For 19 crystals of space group R3m, the elastic constant C44, elastic constant C12 and mean nearest-neighbour distance were calculated with PET-OMAD-S using UPET, and the results are given below.

| crystal | C44 (GPa) | C12 (GPa) | mean nearest-neighbour distance (Å) |
|---|---|---|---|
| CsGeI3 | 8.4 | 8.2 | 3.038 |
| SiSn2Pb5 | 10.6 | 24.8 | 2.817 |
| ZrAgTeSe | 0.8 | 41.4 | 2.796 |
| TiCdSb2 | 3.5 | 73.4 | 2.739 |
| In5Sb3As2 | 18.9 | 30.8 | 2.720 |
| Ge4TeSe3 | 34.7 | 24.6 | 2.651 |
| ScAgSeS | 3.1 | 52.6 | 2.639 |
| Al5Sb4As | 26.3 | 32.7 | 2.600 |
| Si7Ge3Sn4 | 19.9 | 40.4 | 2.468 |
| Zn8Hg2Te4SeS5 | 19.9 | 38.4 | 2.435 |
| Be2Pb2As3P | 21.5 | 35.2 | 2.382 |
| ZnBeTeSe | 28.3 | 36.6 | 2.325 |
| HfWSiC | 6.7 | 131.8 | 2.283 |
| Sc3GaInN5 | 79.6 | 130.0 | 2.214 |
| GePb2C2 | 5.2 | 53.7 | 2.204 |
| Sc3AlInN5 | 101.9 | 116.2 | 2.196 |
| Ti2TaNbN4 | 197.2 | 156.2 | 2.125 |
| Al2CS | 47.2 | 65.5 | 2.035 |
| Si7GeC8 | 146.5 | 110.8 | 1.891 |

The elastic constant C44 and the mean nearest-neighbour distance tend to move in opposite directions: a higher elastic constant C44 usually goes with a smaller mean nearest-neighbour distance. An exception is Ge4TeSe3, whose elastic constant C44 of 34.7 GPa is higher than that of GePb2C2 (5.2 GPa), while its mean nearest-neighbour distance, 2.651 Å, is larger than that of GePb2C2, 2.204 Å.

These calculations do not show whether all of these crystals can be made, and some of them exist only on paper.